**Computed mean nearest-neighbour distance, electron affinity, surface energy and ionisation energy across films with (11-20) faces that contain oxygen**

For 11 films with (11-20) faces that contain oxygen, mean nearest-neighbour distance, electron affinity, surface energy and ionisation energy were calculated with Quantum ESPRESSO at the LDA level, and the results are collected below.

| crystal | crystal structure | film | mean nearest-neighbour distance (Å) | electron affinity (eV) | surface energy (J/m²) | ionisation energy (eV) |
|---|---|---|---|---|---|---|
| AlGaO3(11-20) | R3c | 4.9 Å | 1.8209 | 4.978 | 1.96 | 7.11 |
| LiNbO3(11-20) | R3c | 5.1 Å | 1.8548 | 3.382 | 1.22 | 6.94 |
| LiGaO2(11-20) | R-3m | 5.8 Å | 1.8870 | 3.664 | 1.83 | 6.28 |
| YCoO3(11-20) | R-3c | 7.9 Å | 1.9184 | 5.393 | 1.62 | 5.46 |
| Al2CO(11-20) | P-6m2 | 8.6 Å | 1.9199 | 3.025 | 1.46 | 5.35 |
| InGaZnO4(11-20) | R3m | 8.2 Å | 1.9239 | 4.868 | 1.31 | 6.35 |
| ZnCdO2(11-20) | R3m | 8.3 Å | 1.9471 | 5.222 | 0.91 | 5.96 |
| NaNbO3(11-20) | R3c | 5.4 Å | 1.9514 | 2.565 | 0.97 | 5.95 |
| CaHfO2F2(11-20) | R3m | 5.5 Å | 2.0385 | 2.905 | 1.00 | 7.31 |
| KScO2(11-20) | R-3m | 7.9 Å | 2.1696 | 1.423 | 1.33 | 4.08 |
| RbScO2(11-20) | R-3m | 6.4 Å | 2.1801 | 1.360 | 0.98 | 4.10 |

With some exceptions, the crystals whose electron affinity is larger show a smaller mean nearest-neighbour distance. Against this trend, ZnCdO2(11-20) has a larger electron affinity than LiNbO3(11-20) (5.222 eV and 3.382 eV), but its mean nearest-neighbour distance of 1.9471 Å is larger than the 1.8548 Å of LiNbO3(11-20). The largest mean nearest-neighbour distance in the table belongs to RbScO2(11-20), at 2.1801 Å, and the smallest to AlGaO3(11-20), at 1.8209 Å.